We ran PBE calculations in Quantum ESPRESSO for 7 crystals that contain oxygen. The table gives the resulting maximum atomic spin moment and volume per atom for each of them.

```
crystal	max. spin moment of an atom (μB)	volume per atom (Å³)
CoO (R-3m)	2.36	9.23
AlCo4SiO8 (F-43m)	2.64	9.91
Li2NbMnO4 (Imma)	3.96	10.11
MnO (R-3m)	4.06	10.91
TiMnO3 (R-3)	3.93	10.98
MnO (rock salt)	4.10	11.01
Ba2MgIrO6 (Fm-3m)	1.07	13.62
```

Sorting by maximum atomic spin moment leaves the volume per atom without a clear pattern. Among these crystals, Ba2MgIrO6 has the largest volume per atom, at 13.62 Å³, while CoO has the smallest volume per atom, at 9.23 Å³.